Computed densities of states near the Fermi level of crystals that contain silver

I ran RPBE calculations in Elk for 10 crystals that contain silver, and the table gives the resulting densities of states near the Fermi level. These values refer to structures relaxed beforehand with PBEsol. The mean atomic mass is not a result of the calculations. It follows directly from the formula.

| crystal | structure | mean atomic mass (u) | DOS within 0.2 eV of the Fermi level (states/eV per atom) |
|---|---|---|---|
| Cu2AgAuSn2 | I4mm | 111.6 | 0.315 |
| InAg | Cmmm | 111.3 | 0.279 |
| SrAg5 | P6/mmm | 104.5 | 0.410 |
| AgAsPI | Pmm2 | 85.2 | 0.368 |
| MnAg | CsCl type | 81.4 | 0.603 |
| LiGaAg2 | Heusler | 73.1 | 0.267 |
| AlAg | Cmmm | 67.4 | 0.265 |
| LiAg | CsCl type | 57.4 | 0.291 |
| Al2Ni2CuAg | Amm2 | 57.1 | 0.372 |
| Al4Ag | P-6m2 | 43.2 | 0.366 |

The density of states near the Fermi level ranges from 0.265 states/eV per atom for AlAg to 0.603 states/eV per atom for MnAg. The density of states near the Fermi level and the mean atomic mass vary largely independently of each other in these data. With densities of states near the Fermi level of 0.368 states/eV per atom and 0.366 states/eV per atom, AgAsPI and Al4Ag hardly differ in this respect, whereas their mean atomic masses of 85.2 u and 43.2 u do.